Crystals of two elements and their calculated basal-plane product of resistivity and mean free path and Drude plasma energy

Below are calculated values of the basal-plane product of resistivity and mean free path and Drude plasma energy for 9 crystals of two elements, obtained with LDA in VASP 6.6.1. The geometries used here come from earlier relaxations with PBEsol.

<table>
<tr><th>crystal</th><th>structure</th><th>basal-plane product of resistivity and mean free path (×10⁻¹⁶ Ω m²)</th><th>Drude plasma energy (eV)</th></tr>
<tr><td>CuIr</td><td>P4/mmm</td><td>4.05</td><td>7.5</td></tr>
<tr><td>CuRu</td><td>WC type</td><td>4.13</td><td>7.3</td></tr>
<tr><td>CuMo</td><td>P4/mmm</td><td>4.74</td><td>7.7</td></tr>
<tr><td>IrRu</td><td>WC type</td><td>5.09</td><td>8.2</td></tr>
<tr><td>RuMo</td><td>WC type</td><td>5.33</td><td>7.4</td></tr>
<tr><td>TaB2</td><td>P6/mmm</td><td>5.80</td><td>9.2</td></tr>
<tr><td>NiCu</td><td>P4/mmm</td><td>5.89</td><td>5.9</td></tr>
<tr><td>CuAu</td><td>P4/mmm</td><td>7.98</td><td>8.3</td></tr>
<tr><td>MoP</td><td>WC type</td><td>12.45</td><td>5.6</td></tr>
</table>

Sorting the crystals by basal-plane product of resistivity and mean free path gives no clear ordering of the Drude plasma energy. TaB2 stands out with the highest Drude plasma energy, 9.2 eV, whereas the lowest value, 5.6 eV, is found for MoP.